### Calculated density of states near the Fermi level, surface energy and work function of films with (100) faces

The table below lists the density of states near the Fermi level, surface energy and work function of 6 films with (100) faces, calculated with r2SCAN in VASP.

```
crystal        crystal structure    film  DOS within 0.2 eV of the Fermi level (states/eV per atom)  surface energy (J/m²)  work function (eV)
CoNiSi2(100)                P2_1  13.2 Å                                                       0.31                    1.9                5.04
GaNiPdAs(100)             Pmn2_1   7.0 Å                                                       0.48                    1.2                4.77
SrAl4(100)                I4/mmm   6.6 Å                                                       0.52                    0.9                3.92
CaNiGe(100)               P4/nmm   6.2 Å                                                       0.56                    0.9                3.15
Ni2B(100)                 I4/mcm   4.9 Å                                                       0.57                    2.8                4.34
LaNi2P2(100)              I4/mmm   7.9 Å                                                       0.69                    1.2                3.83
```

Among these crystals, CoNiSi2(100) has the lowest density of states near the Fermi level (0.31 states/eV per atom) and LaNi2P2(100) the highest (0.69 states/eV per atom). Where the density of states near the Fermi level is higher, the work function is usually smaller. An exception is Ni2B(100): its density of states near the Fermi level is higher than that of SrAl4(100) (0.57 states/eV per atom against 0.52 states/eV per atom), yet its work function is larger (4.34 eV against 3.92 eV).